For 8 crystals of space group Cm, I calculated the mean nearest-neighbour distance and density with MACE-MPA-0 as implemented in MACE. The results are collected in the following table. Unlike the other columns, the mean atomic mass was not calculated but obtained from the formula. Whether all of these crystals can be prepared is not something these calculations show. Several exist only as hypothetical structures.

```
crystal      mean nearest-neighbour distance (Å)  density (g/cm³)  mean atomic mass (u)
Mg2TiSiO6                                 1.8471            3.610                  22.1
ScAl3N4                                   1.9234            3.260                  22.7
NbSiC2                                    1.9338            4.956                  36.3
ScGaIn2O6                                 1.9932            5.452                  44.0
ZnAl                                      2.7735            4.797                  46.2
Bi3SbAsClO4                               2.3459            7.830                  92.3
Ge3Sn5                                    2.6793            5.535                 101.4
Pt5Mo                                     2.7462           18.963                 178.6
```

There is a general tendency for the mean nearest-neighbour distance to be larger when the mean atomic mass is higher. The tendency does not hold for Ge3Sn5 and ZnAl. The mean atomic mass of Ge3Sn5 is higher (101.4 u, against 46.2 u for ZnAl). Its mean nearest-neighbour distance is smaller (2.6793 Å, against 2.7735 Å). The smallest mean nearest-neighbour distance in this set is that of Mg2TiSiO6 (1.8471 Å), and the largest is that of ZnAl (2.7735 Å).